## Calculated maximum atomic spin moment and band gap of crystals that contain vanadium

Here we look at 6 crystals that contain vanadium. Their maximum atomic spin moment and band gap were calculated in GPAW with SCAN, and the table below shows the results. The crystal structures used here had been relaxed beforehand with r2SCAN. The mean atomic mass is included for comparison. It follows from the formula rather than from any calculation.

```
crystal,structure,max. spin moment of an atom (μB),band gap (eV),mean atomic mass (u)
VPbO3,P4mm,0.97,1.248,61
MgVN2,P3m1,0.99,0.000,26
MgVF5,C2/c,1.83,1.542,24
MgV2ZnF10,C2,1.83,1.563,27
VZnF5,C2/c,1.83,1.578,30
V2Mn2O7,C2/m,4.26,0.345,29
```

Knowing the maximum atomic spin moment of a crystal here tells you little about its mean atomic mass, since the two show no clear connection.